# Poisson's ratio, transverse speed of sound and Young's modulus of crystals of space group P4/mmm

The calculations used PET-OMAD-S in UPET and cover 9 crystals of space group P4/mmm. For each, the table gives the Poisson's ratio, transverse speed of sound and Young's modulus.

```
crystal,Poisson's ratio,transverse speed of sound (km/s),Young's modulus (GPa)
LaSc2S4I,0.38,1.9,35
Co2IrSi3,0.40,2.4,150
GaPt6Bi,0.39,1.5,124
HfTiC2,0.23,4.1,394
NiRu,0.30,3.4,329
VPd,0.26,3.5,297
TaPtSi2,0.38,2.1,154
Ba2TeS,0.27,2.0,50
GaAuBi2,0.44,0.8,24
```

A higher transverse speed of sound generally goes with a lower Poisson's ratio, although not in every case. A departure from this pattern appears for Co2IrSi3 and LaSc2S4I. The transverse speed of sound is higher for Co2IrSi3 (2.4 km/s) than for LaSc2S4I (1.9 km/s), yet the Poisson's ratio is higher for Co2IrSi3 (0.40) than for LaSc2S4I (0.38). Across the table, the Poisson's ratio spans from 0.23 for HfTiC2 up to 0.44 for GaAuBi2.